Point defects in crystals that contain silver: maximum shift of a host atom, outward shift of the neighbours and defect formation energy

The following values of the maximum shift of a host atom, outward shift of the neighbours and defect formation energy refer to 10 point defects in crystals that contain silver and were obtained from PBE calculations performed with VASP 6.6.1.

```
crystal	crystal structure	defect	max. shift of a host atom (Å)	mean outward shift of neighbours (Å)	defect formation energy (eV)
AlAg	WC type	Ag-on-Al antisite, cell of 36 atoms	0.08	0.0	-0.343
Mg2In3Ag3	P-6m2	Mg vacancy (site 1 of 2), cell of 23 atoms	0.33	0.0	0.135
CuAgAs2S2	Pmn2_1	Ag vacancy, cell of 23 atoms	0.23	-0.2	0.210
KAg3Se2	C2/m	Ag vacancy (next to 6 Ag and 3 Se), cell of 35 atoms	0.41	-0.1	0.574
Ag3As	P6_3/mmc	As vacancy, cell of 23 atoms	0.06	0.0	0.770
NaAg2	cubic Laves	Na vacancy, cell of 23 atoms	0.17	0.0	0.786
Hf2CdAg	P4mm	Ag-on-Hf antisite (next to 4 Ag and 8 Hf), −1.5% biaxial strain in the (001) plane, cell of 32 atoms	0.05	0.0	0.826
CaAgAs	P-62m	As vacancy (next to 6 Ag and 3 Ca), cell of 26 atoms	0.14	-0.1	2.096
Lu2AgIrBi2	R3m	Lu-on-Ir antisite, cell of 24 atoms	0.35	0.2	4.034
AgGaS2	I-42d	Ga vacancy, cell of 31 atoms	0.23	0.0	4.259
```

Of all entries, the maximum shift of a host atom is largest for the Ag vacancy in KAg3Se2 and smallest for the Ag-on-Hf antisite in Hf2CdAg, the values being 0.41 Å and 0.05 Å respectively. The values of the outward shift of the neighbours and of the maximum shift of a host atom appear largely unrelated in the present selection. Only neutral defects are treated, and the energies assume that atoms are exchanged with the pure elements.